### Crystals of 5 elements: band gap and volume per atom

For 12 crystals of 5 elements, we calculated the band gap and volume per atom with r2SCAN+rVV10 in the unnamed code, and the results are collected in the table below. Mean atomic masses were taken from the formulas and are not results of the calculations.

```
crystal         structure  band gap (eV)  volume per atom (Å³)  mean atomic mass (u)
NaSr2LaTi4O12       P-42m            2.3                 11.65                 36.03
TaNbAl2Pb4O12      I4/mmm            1.5                 12.13                 67.43
BaAl2Pb3Bi2O12       I4mm            0.0                 13.11                 71.14
CoNiPdWSi8            R3m            0.0                 14.12                 52.71
H2C9S2I2N2            P-1            1.5                 15.73                 26.83
Sr2TiTaNi2As4        C222            0.0                 20.22                 82.11
Na3LiAgBr2Cl3        Imm2            3.4                 21.91                 44.99
Ti2WTe2Se2S2         P3m1            0.0                 22.80                 84.09
MgZn3Cd2Se3S3        P31m            1.5                 23.21                 64.86
Sn3Pb3TeSe2S3          Cm            0.3                 27.53                113.29
Sc2GaInGe4Te10       P3m1            0.0                 28.20                102.28
Ba5SrGaBiO2          Pmm2            0.0                 30.90                108.50
```

There is a clear tendency for the mean atomic mass to be higher in crystals whose volume per atom is larger. Exceptions do occur. Na3LiAgBr2Cl3 has a larger volume per atom than BaAl2Pb3Bi2O12 (21.91 Å³ against 13.11 Å³), yet its mean atomic mass is lower (44.99 u against 71.14 u). The volume per atom ranges from 11.65 Å³ for NaSr2LaTi4O12 to 30.90 Å³ for Ba5SrGaBiO2. Of the crystals in the table, 3 contain tellurium. Their mean volume per atom is 26.18 Å³, whereas that of the others is 18.11 Å³.

Not all of these crystals are necessarily accessible, since calculations of this kind do not address whether they can be made, and some exist only on paper.